Films with (100) faces that contain oxygen: electron affinity, minimum direct gap and ionisation energy

The table below holds electron affinity, minimum direct gap and ionisation energy for 6 films with (100) faces that contain oxygen. All values were calculated with RPBE using VASP 6.6.1. Relaxation was done separately, with PBE.

<table>
<tr><th>crystal</th><th>crystal structure</th><th>film</th><th>electron affinity (eV)</th><th>minimum direct gap (eV)</th><th>ionisation energy (eV)</th></tr>
<tr><td>LaCuSO(100)</td><td>P4/nmm</td><td>6.0 Å</td><td>2.586</td><td>1.45</td><td>3.52</td></tr>
<tr><td>CuBiSeO(100)</td><td>P4/nmm</td><td>7.9 Å</td><td>3.600</td><td>0.56</td><td>4.13</td></tr>
<tr><td>HfO2(100)</td><td>P4_2/nmc</td><td>9.0 Å</td><td>1.809</td><td>3.19</td><td>4.88</td></tr>
<tr><td>SnO2(100)</td><td>P4_2/nmc</td><td>7.2 Å</td><td>6.183</td><td>0.57</td><td>6.58</td></tr>
<tr><td>Al2O3(100)</td><td>C2/m</td><td>11.6 Å</td><td>2.472</td><td>4.44</td><td>6.79</td></tr>
<tr><td>SiGeO4(100)</td><td>Cmmm</td><td>15.3 Å</td><td>5.244</td><td>2.58</td><td>7.82</td></tr>
</table>

In most rows a larger electron affinity goes with a smaller minimum direct gap. SnO2(100) and CuBiSeO(100) go against the trend. Electron affinity: 6.183 eV and 3.600 eV. Minimum direct gap: 0.57 eV and 0.56 eV, so the minimum direct gap of SnO2(100) is larger.